We tabulate the Debye temperature and density for 11 crystals that contain nitrogen. Every entry was calculated. The method is LDA, and the program is VASP.

```json
[
  {"crystal": "Hf4C3N", "structure": "Pm-3m", "elastic Debye temperature (K)": 575.06, "density (g/cm³)": 13.46},
  {"crystal": "RhRu3N", "structure": "Pm-3m", "elastic Debye temperature (K)": 547.68, "density (g/cm³)": 11.53},
  {"crystal": "MoN", "structure": "NiAs type", "elastic Debye temperature (K)": 602.74, "density (g/cm³)": 9.45},
  {"crystal": "BePbN2", "structure": "I-42d", "elastic Debye temperature (K)": 448.32, "density (g/cm³)": 8.71},
  {"crystal": "LuInN2", "structure": "P3m1", "elastic Debye temperature (K)": 294.13, "density (g/cm³)": 8.57},
  {"crystal": "NbN", "structure": "I4_1md", "elastic Debye temperature (K)": 830.00, "density (g/cm³)": 8.45},
  {"crystal": "Li2TaNbN4", "structure": "C2/m", "elastic Debye temperature (K)": 592.15, "density (g/cm³)": 7.15},
  {"crystal": "ZrTiN2", "structure": "P4/mmm", "elastic Debye temperature (K)": 783.91, "density (g/cm³)": 6.60},
  {"crystal": "TiN", "structure": "rock salt", "elastic Debye temperature (K)": 961.77, "density (g/cm³)": 5.64},
  {"crystal": "Sc3InN4", "structure": "Pm-3m", "elastic Debye temperature (K)": 753.14, "density (g/cm³)": 5.62},
  {"crystal": "Al5GaN6", "structure": "P31m", "elastic Debye temperature (K)": 852.87, "density (g/cm³)": 3.84}
]
```

The Debye temperature mostly falls as the density grows. A few crystals may break this pattern. Compare Hf4C3N with LuInN2. The density is higher for Hf4C3N, at 13.46 g/cm³ against 8.57 g/cm³. The Debye temperature of Hf4C3N, 575.06 K, is nevertheless higher than that of LuInN2, 294.13 K. The highest density belongs to Hf4C3N, with 13.46 g/cm³. The lowest belongs to Al5GaN6, with 3.84 g/cm³. With LDA, calculated volumes are usually slightly too small. This makes the densities slightly too high.